Below are calculated values of the minimum direct gaps for 6 crystals that contain indium, obtained with optB88-vdW in Quantum ESPRESSO. The crystal structures had been relaxed beforehand with r2SCAN. The mean atomic mass listed in the table is taken from the formula rather than from the calculations.

| crystal | structure | mean atomic mass (u) | minimum direct gap (eV) |
|---|---|---|---|
| InO | I4/mmm | 65.41 | 0.5 |
| In3Ru | P4_2/mnm | 111.38 | 0.6 |
| Y6ScInN8 | R-3m | 50.33 | 0.9 |
| In2O3 | Pbcn | 55.53 | 1.0 |
| AlGa3InP5 | R3m | 50.58 | 1.0 |
| Sc4InN5 | I4/m | 36.47 | 1.5 |

There is a general tendency for the minimum direct gap to be smaller where the mean atomic mass is higher. In2O3 and Y6ScInN8 go against this tendency: with a mean atomic mass of 55.53 u, In2O3 exceeds Y6ScInN8 (50.33 u) in this respect, yet its minimum direct gap, 1.0 eV, is larger than that of Y6ScInN8, 0.9 eV. Across the table, the minimum direct gap ranges from 0.5 eV for InO to 1.5 eV for Sc4InN5.